Calculated minimum direct gap, surface energy, ionisation energy and electron affinity of films that contain fluorine

For 7 films that contain fluorine, the minimum direct gap, surface energy, ionisation energy and electron affinity were calculated with PBEsol+D3(BJ) using SIESTA 5.4.2, and the results are given in the table.

| crystal | crystal structure | film | minimum direct gap (eV) | surface energy (J/m²) | ionisation energy (eV) | electron affinity (eV) |
|---|---|---|---|---|---|---|
| KSbF6(001) | Fm-3m | 4.5 Å | 4.9 | 0.2 | 9.12 | 4.2 |
| RbLaF4(11-20) | R-3m | 4.2 Å | 6.4 | 0.6 | 7.03 | 0.6 |
| ZnHgF4(100) | Cmmm | 7.0 Å | 2.2 | 0.6 | 8.23 | 6.0 |
| SrF2(111) | fluorite | 10.0 Å | 7.0 | 0.7 | 7.39 | 0.5 |
| LaAgF4(11-20) | R-3m | 4.1 Å | 3.7 | 0.7 | 6.69 | 3.0 |
| LaOF(0001) | R-3m | 20.1 Å | 4.1 | 1.3 | 5.62 | 1.5 |
| LuOF(0001) | R-3m | 12.4 Å | 4.8 | 1.6 | 6.49 | 1.8 |

Values of the electron affinity range from 0.5 eV for SrF2(111) to 6.0 eV for ZnHgF4(100). In most cases, the minimum direct gap is smaller where the electron affinity is larger. Counter to the trend, KSbF6(001) shows a minimum direct gap of 4.9 eV, which is larger than the 4.1 eV found for LaOF(0001), even though KSbF6(001) has the larger electron affinity (4.2 eV against 1.5 eV).